## Bulk modulus, density and mean nearest-neighbour distance across crystals of two elements

This table gives bulk modulus, density and mean nearest-neighbour distance for 15 crystals of two elements. Calculations done in CP2K at the rev-vdW-DF2 level. Mean atomic mass was taken from the chemical formula. No calculation involved.

```json
[
  {"crystal": "CdBr2", "structure": "R-3m", "mean atomic mass (u)": 90.74, "bulk modulus (GPa)": 20.2, "density (g/cm³)": 5.067, "mean nearest-neighbour distance (Å)": 2.8266},
  {"crystal": "InTe", "structure": "P6_3/mmc", "mean atomic mass (u)": 121.21, "bulk modulus (GPa)": 21.4, "density (g/cm³)": 5.406, "mean nearest-neighbour distance (Å)": 2.8526},
  {"crystal": "GeSe", "structure": "R-3m", "mean atomic mass (u)": 75.80, "bulk modulus (GPa)": 30.1, "density (g/cm³)": 5.055, "mean nearest-neighbour distance (Å)": 2.5995},
  {"crystal": "InS", "structure": "P6_3/mmc", "mean atomic mass (u)": 73.44, "bulk modulus (GPa)": 30.5, "density (g/cm³)": 4.520, "mean nearest-neighbour distance (Å)": 2.5567},
  {"crystal": "NaF", "structure": "rock salt", "mean atomic mass (u)": 20.99, "bulk modulus (GPa)": 42.3, "density (g/cm³)": 2.779, "mean nearest-neighbour distance (Å)": 2.3235},
  {"crystal": "PbS", "structure": "NiAs type", "mean atomic mass (u)": 119.63, "bulk modulus (GPa)": 50.7, "density (g/cm³)": 7.108, "mean nearest-neighbour distance (Å)": 3.0406},
  {"crystal": "YCd3", "structure": "Fm-3m", "mean atomic mass (u)": 106.53, "bulk modulus (GPa)": 59.5, "density (g/cm³)": 7.733, "mean nearest-neighbour distance (Å)": 3.0974},
  {"crystal": "HfO2", "structure": "CdI2 type", "mean atomic mass (u)": 70.16, "bulk modulus (GPa)": 78.2, "density (g/cm³)": 8.623, "mean nearest-neighbour distance (Å)": 2.0906},
  {"crystal": "SeS", "structure": "P4/mmm", "mean atomic mass (u)": 55.52, "bulk modulus (GPa)": 78.4, "density (g/cm³)": 4.568, "mean nearest-neighbour distance (Å)": 2.7003},
  {"crystal": "AlP", "structure": "wurtzite", "mean atomic mass (u)": 28.98, "bulk modulus (GPa)": 83.4, "density (g/cm³)": 2.314, "mean nearest-neighbour distance (Å)": 2.3789},
  {"crystal": "ScAg", "structure": "CsCl type", "mean atomic mass (u)": 76.41, "bulk modulus (GPa)": 85.7, "density (g/cm³)": 6.385, "mean nearest-neighbour distance (Å)": 2.9555},
  {"crystal": "Ag3Au", "structure": "Cu3Au type", "mean atomic mass (u)": 130.15, "bulk modulus (GPa)": 114.7, "density (g/cm³)": 12.405, "mean nearest-neighbour distance (Å)": 2.9098},
  {"crystal": "AgPt", "structure": "P4/mmm", "mean atomic mass (u)": 151.48, "bulk modulus (GPa)": 167.8, "density (g/cm³)": 15.322, "mean nearest-neighbour distance (Å)": 2.7760},
  {"crystal": "TaW", "structure": "Cmmm", "mean atomic mass (u)": 182.39, "bulk modulus (GPa)": 250.6, "density (g/cm³)": 18.055, "mean nearest-neighbour distance (Å)": 2.7816},
  {"crystal": "RuSi", "structure": "CsCl type", "mean atomic mass (u)": 64.58, "bulk modulus (GPa)": 250.6, "density (g/cm³)": 8.434, "mean nearest-neighbour distance (Å)": 2.5467}
]
```

The mean nearest-neighbour distance of YCd3 is the largest here, 3.0974 Å. That of HfO2 is the smallest, 2.0906 Å. Sorting by mean nearest-neighbour distance roughly sorts by mean atomic mass too. A larger mean nearest-neighbour distance mostly goes with a higher mean atomic mass. One case that does not fit: YCd3 against TaW. The mean nearest-neighbour distance of YCd3 is larger (3.0974 Å against 2.7816 Å). Its mean atomic mass is lower (106.53 u against 182.39 u).